Here I have collected change in volume per atom, maximum gap near the Fermi level and distance to the site's neighbours for 7 silicon-doped crystals. All values were calculated with PBE, using VASP.

\begin{tabular}{lrrrrr}
\hline
crystal & crystal structure & defect & change in volume (\%) & max. gap near the Fermi level (eV) & mean distance to neighbours (Å) \\
\hline
Al6Sb4AsP & C222 & Si-doped, cell of 24 atoms & -2.2 & 0.8 & 2.4522 \\
AlGaIn2N4 & Pm & Si-doped, cell of 32 atoms & -0.7 & 0.9 & 1.7944 \\
AlInP2 & P-4m2 & Si-doped, cell of 32 atoms & -0.2 & 1.4 & 2.3290 \\
AlSb & Cmc2\_1 & Si-doped, +1.2\% biaxial strain in the (11-20) plane, cell of 32 atoms & -0.1 & 0.6 & 2.7098 \\
LuBO3 & R-3c & Si-doped, cell of 30 atoms & 2.1 & 2.7 & 1.6483 \\
AlBO3 & R-3c & Si-doped, cell of 40 atoms & 2.5 & 4.0 & 1.6540 \\
VBi2AsO8 & I-4 & Si-doped, cell of 24 atoms & 2.5 & 1.4 & 2.3972 \\
\hline
\end{tabular}

The maximum gap near the Fermi level is largest for Si-doped AlBO3, with 4.0 eV, and smallest for Si-doped AlSb, with 0.6 eV. There is a tendency for the distance to the site's neighbours to go down as the maximum gap near the Fermi level goes up, with some exceptions. The tendency does not hold for Si-doped VBi2AsO8 and Si-doped AlGaIn2N4. Although Si-doped VBi2AsO8 has the larger maximum gap near the Fermi level, 1.4 eV compared with 0.9 eV, its distance to the site's neighbours of 2.3972 Å is larger than the 1.7944 Å of Si-doped AlGaIn2N4.